### Transverse speed of sound, lattice parameter c and volume per atom for a set of crystals of space group Cm

Listed: transverse speed of sound, lattice parameter c and volume per atom of 10 crystals of space group Cm, computed with HSE06 in the unnamed code.

\begin{tabular}{lrrr}
\hline
crystal & transverse speed of sound (km/s) & c (Å) & volume per atom (Å³) \\
\hline
Al2B4Sb2AsP3 & 4.423 & 6.2663 & 17.008 \\
AlB2SbAsP & 4.213 & 6.3069 & 17.366 \\
Al2B4Sb2As3P & 4.062 & 6.3522 & 17.741 \\
Zr4Si3Ge5 & 3.796 & 7.7327 & 17.483 \\
BaSr3CaO5 & 3.297 & 8.1621 & 17.286 \\
ZnGaCuS3 & 2.894 & 6.5846 & 19.334 \\
Zn3Be3TeSe5 & 2.716 & 6.7835 & 20.973 \\
GaCdCuS3 & 2.481 & 6.8086 & 20.974 \\
Mg2Cd2TeS3 & 2.148 & 7.2517 & 26.337 \\
Mg2Cd2Te3S & 1.842 & 7.7269 & 31.447 \\
\hline
\end{tabular}

Where the transverse speed of sound is higher, the volume per atom is usually smaller. Against this trend, the volume per atom of Al2B4Sb2As3P (17.741 Å³) is larger than that of BaSr3CaO5 (17.286 Å³), even though the transverse speed of sound of Al2B4Sb2As3P (4.062 km/s) is higher than that of BaSr3CaO5 (3.297 km/s). A mean transverse speed of sound of 4.233 km/s is found for the 3 crystals that contain phosphorus, against 2.739 km/s for the rest. The transverse speed of sound ranges from 1.842 km/s for Mg2Cd2Te3S to 4.423 km/s for Al2B4Sb2AsP3.